Listed below are the volume per atom and transverse speed of sound of 9 crystals that contain calcium. All values were obtained from calculations with PBE in GPAW 26.7.0.

```
crystal       structure  volume per atom (Å³)  transverse speed of sound (km/s)
CaTi2PbO6          Pmm2                13.598                              2.73
CaV2O6            Fm-3m                11.683                              5.30
CaNb2O6           Fm-3m                13.712                              4.80
CaMgTi2P4        P4/mmm                18.050                              3.93
CaAl2       cubic Laves                21.532                              4.18
Sr7Ca             Fm-3m                53.064                              1.55
CaSb2O6           Fm-3m                13.441                              4.47
Ca2Si      antifluorite                30.748                              3.57
CaTl          CsCl type                29.581                              1.59
```

The smallest volume per atom is obtained for CaV2O6, with 11.683 Å³, and the largest for Sr7Ca, with 53.064 Å³. For most entries, a higher transverse speed of sound is accompanied by a smaller volume per atom.

CaAl2 and CaTi2PbO6 run against this tendency. Although CaAl2 has the higher transverse speed of sound (4.18 km/s, compared with 2.73 km/s for CaTi2PbO6), its volume per atom of 21.532 Å³ is larger than the 13.598 Å³ of CaTi2PbO6. A mean volume per atom of 13.108 Å³ is found for the 4 crystals that contain oxygen, compared with 30.595 Å³ for the rest.